For 18 point defects in crystals that contain aluminium we compute the change in volume per atom and density of states near the Fermi level with PBE, using VASP 6.6.1, and collect the results in the table below.

| crystal | crystal structure | defect | change in volume (%) | DOS within 0.4 eV of the Fermi level (states/eV per atom) |
|---|---|---|---|---|
| GaAl3As4 | P2/m | Pb-doped, cell of 32 atoms | 3.2 | 0.361 |
| AlInB2P4 | R3m | Si-doped, cell of 32 atoms | 2.8 | 0.128 |
| Al4CuPt3 | R3 | 12.5% Cd | 2.8 | 0.163 |
| Ti6Al16Pt7 | Fm-3m | Sn-doped, cell of 29 atoms | 1.9 | 0.385 |
| Al4CoAg | R-3m | Pd-doped, cell of 24 atoms | 1.7 | 0.463 |
| Al7Pt3WMo | P312 | 16.7% Ga | 0.4 | 0.495 |
| Al4CoCu2Ir | Cmm2 | Ni-doped, cell of 32 atoms | 0.4 | 0.175 |
| Ti3AlC2 | P6_3/mmc | 5.56% Nb | 0.3 | 0.328 |
| Al3Ag | P4/mmm | 4.17% Si, −1% biaxial strain in the (001) plane | 0.2 | 0.312 |
| V2AlC | P6_3/mmc | 25% Zn | 0.1 | 0.583 |
| Al3Ir | P6_3/mmc | 16.7% Zn | 0.1 | 0.166 |
| Al10WMo | P312 | Zn-doped, cell of 36 atoms | 0.0 | 0.215 |
| Al3Cu2PtIr2 | Cmm2 | Zn-doped, cell of 32 atoms | 0.0 | 0.375 |
| TaNb3Al12 | Pmmm | 8.33% Ge | -0.1 | 0.248 |
| Zr2AlN | P6_3/mmc | Ga-doped, cell of 32 atoms | -0.2 | 0.378 |
| AlCu | P4/mmm | Ag-doped, cell of 32 atoms | -0.3 | 0.261 |
| Nb4AlC3 | P6_3/mmc | 16.7% Si | -0.5 | 0.328 |
| Mn2AlInGe2 | P4mm | 12.5% Si | -1.1 | 0.524 |

- Among these crystals, V2AlC with 25% Zn has the highest density of states near the Fermi level, 0.583 states/eV per atom, and Si-doped AlInB2P4 the lowest, 0.128 states/eV per atom.
- Across the table, the density of states near the Fermi level and the change in volume per atom vary without a recognizable pattern.
- A near match in density of states near the Fermi level between Sn-doped Ti6Al16Pt7 (0.385 states/eV per atom) and Ga-doped Zr2AlN (0.378 states/eV per atom) does not carry over to the change in volume per atom, which is 1.9 % for the one and -0.2 % for the other.